Table of change in volume per atom, maximum gap near the Fermi level and substitution energy for aluminium-doped crystals that contain oxygen

The table lists the change in volume per atom, maximum gap near the Fermi level and substitution energy of 14 aluminium-doped crystals that contain oxygen, calculated with PBE in VASP.

| crystal | crystal structure | defect | change in volume (%) | max. gap near the Fermi level (eV) | substitution energy (eV) |
|---|---|---|---|---|---|
| Mg5ZnO6 | P2/m | Al-doped, cell of 48 atoms | 0.7 | 3.37 | −0.99 |
| MgTiB2O6 | R-3 | Al-doped, cell of 40 atoms | −1.1 | 2.74 | 2.52 |
| SiO2 | P4_2/mnm | Al-doped, cell of 24 atoms | 1.7 | 5.07 | 0.79 |
| Mg4ZnO5 | R-3m | Al-doped, cell of 40 atoms | 0.7 | 3.21 | −0.95 |
| MgZnO2 | C2/m | Al-doped, cell of 36 atoms | 0.7 | 2.28 | −1.71 |
| In2CdO4 | spinel | Al-doped, cell of 28 atoms | −3.5 | 0.93 | −3.09 |
| Mg3ZnO4 | P4/mmm | Al-doped, cell of 32 atoms | 0.7 | 2.21 | −1.44 |
| Mg2Zn3O5 | R3m | Al-doped, cell of 30 atoms | −0.2 | 0.97 | −2.55 |
| PbTiO3 | I4/m | Al-doped, cell of 40 atoms | −2.7 | 2.41 | −1.68 |
| Li6ZnO4 | P4_2/nmc | Al-doped, cell of 44 atoms | 1.0 | 3.53 | −1.34 |
| ScTaPb2O6 | Amm2 | Al-doped, cell of 30 atoms | −0.3 | 1.88 | −0.53 |
| MgSiO3 | R32 | Al-doped, cell of 40 atoms | 1.2 | 4.83 | 0.98 |
| HfSiSn2O8 | C2/m | Al-doped, cell of 36 atoms | −2.2 | 2.36 | −2.01 |
| ZnBeO2 | P3m1 | Al-doped, cell of 36 atoms | 0.1 | 2.21 | −2.09 |

The substitution energy is highest for Al-doped MgTiB2O6 (2.52 eV) and lowest for Al-doped In2CdO4 (−3.09 eV). Substitution energy and maximum gap near the Fermi level mostly rise together here. One exception: Al-doped ScTaPb2O6 has a higher substitution energy than Al-doped PbTiO3 (−0.53 eV against −1.68 eV), while its maximum gap near the Fermi level is smaller (1.88 eV against 2.41 eV). The pure elements serve as the reservoir for exchanged atoms, and every defect is neutral.